# Calculated values of maximum shift of a host atom, defect formation energy and density of states near the Fermi level: point defects in crystals that contain aluminium

This entry collects maximum shift of a host atom, defect formation energy and density of states near the Fermi level for 17 point defects in crystals that contain aluminium. The values come from PBEsol calculations carried out in VASP.

```
crystal      crystal structure                                                             defect  max. shift of a host atom (Å)  defect formation energy (eV)  DOS within 0.4 eV of the Fermi level (states/eV per atom)
AlIn2Sb2N                 P3m1                         In vacancy (3-fold site), cell of 23 atoms                           0.95                         1.200                                                      0.307
ScAlAg2                Heusler                                       Sc vacancy, cell of 31 atoms                           0.85                         1.692                                                      0.435
AlGaAsN                   P3m1                                       Al vacancy, cell of 35 atoms                           0.51                         0.674                                                      0.124
AlMo3                    Pm-3n                                   C interstitial, cell of 33 atoms                           0.36                         2.639                                                      0.462
TaNbAl6                   C2/m         Al vacancy (next to 8 Al, 3 Nb and 1 Ta), cell of 23 atoms                           0.14                         2.818                                                      0.386
Mo2AlN                P6_3/mmc                                        N vacancy, cell of 31 atoms                           0.12                         0.569                                                      0.683
Al6CuRu5                  Cmmm               Al vacancy (next to 6 Al and 8 Ru), cell of 23 atoms                           0.11                         4.662                                                      0.667
Al3Ni2Cu                  P4mm  Cu-on-Al antisite (next to 8 Al, 1 Cu and 5 Ni), cell of 24 atoms                           0.11                         0.686                                                      0.363
Zr3Ta3Al2C4              P-3m1                         Ta vacancy (6-fold site), cell of 35 atoms                           0.09                         7.576                                                      0.377
YAlNi                    P-62m                                Ni-on-Al antisite, cell of 27 atoms                           0.09                         0.855                                                      0.734
TiAl2CoNi2                Amm2   Ni vacancy (next to 6 Al, 2 Co, 4 Ni and 2 Ti), cell of 23 atoms                           0.08                         1.299                                                      0.640
TiTaAlC                  P-3m1                                       Ta vacancy, cell of 31 atoms                           0.06                         4.120                                                      0.380
Al2RhIr                 P4/mmm                                Al-on-Rh antisite, cell of 32 atoms                           0.06                         2.728                                                      0.321
AlNi3               Cu3Au type                                       Ni vacancy, cell of 31 atoms                           0.06                         1.832                                                      1.030
Al2Ga2PN3                 P3m1                  Ga-on-Al antisite (next to 1 N), cell of 32 atoms                           0.03                         0.687                                                      0.061
Ti4Al3Ga                  Cmmm         Al vacancy (next to 3 Al, 1 Ga and 8 Ti), cell of 31 atoms                           0.03                         2.755                                                      0.889
TiTaAl4                   Imma                                Ti-on-Ta antisite, cell of 24 atoms                           0.02                        -0.707                                                      0.478
```

Of the crystals listed, the In vacancy in AlIn2Sb2N has the largest maximum shift of a host atom (0.95 Å) and the Ti-on-Ta antisite in TiTaAl4 the smallest (0.02 Å). The density of states near the Fermi level shows no obvious dependence on the maximum shift of a host atom across the table.

The defects are neutral, and their energies are for atoms exchanged with the pure elements.